The table below lists the calculated density and volume per atom of 19 crystals that contain nickel, obtained with MACE-MPA-0 in MACE. The mean atomic mass is not a calculated result: it follows directly from the formula.

| crystal | density (g/cm³) | volume per atom (Å³) | mean atomic mass (u) |
|---|---|---|---|
| NiRuSiGe (P2_1) | 8.4 | 12.94 | 65 |
| Fe2Co3Ni2Pd (Pmm2) | 8.9 | 11.93 | 64 |
| CoNi3 (I4/mmm) | 8.9 | 10.96 | 59 |
| SrTiNi2Bi2 (R3m) | 8.0 | 23.34 | 112 |
| CaNi2 (cubic Laves) | 5.6 | 15.46 | 52 |
| CoNiO3 (R3c) | 5.9 | 9.27 | 33 |
| Co6Ni2Si3Ge (Pm) | 8.0 | 10.91 | 52 |
| InFeCo4NiSb (R3m) | 9.3 | 13.06 | 73 |
| LaMg2Ni9 (R-3m) | 7.2 | 13.71 | 60 |
| Co2Ni2Pd (R-3m) | 9.5 | 12.00 | 68 |
| CoNi2RuGe4 (Pm) | 8.4 | 14.05 | 71 |
| NiCu (Fdd2) | 8.9 | 11.38 | 61 |
| Ni2Cu3Ag (Pm) | 9.1 | 12.61 | 69 |
| ErNiSb (half-Heusler) | 9.1 | 21.12 | 116 |
| Ni3PtSi4 (P2_1) | 7.7 | 12.97 | 60 |
| MnInNiAu (F-43m) | 10.9 | 16.19 | 106 |
| NiPdIr2Si2Ge2 (Pm) | 10.5 | 14.78 | 94 |
| NiRuGe2 (Pmn2_1) | 8.7 | 14.52 | 76 |
| Ni2Ge (P-62m) | 8.8 | 11.93 | 63 |

The volume per atom ranges from 9.27 Å³ for CoNiO3 up to 23.34 Å³ for SrTiNi2Bi2. Volume per atom and mean atomic mass tend to move together here, a larger volume per atom mostly coming with a higher mean atomic mass.

Against the tendency, CaNi2 combines a larger volume per atom than Co2Ni2Pd (15.46 Å³ against 12.00 Å³) with a mean atomic mass that is lower (52 u against 68 u). The 7 crystals that contain cobalt have a mean volume per atom of 11.74 Å³. The others average 15.08 Å³.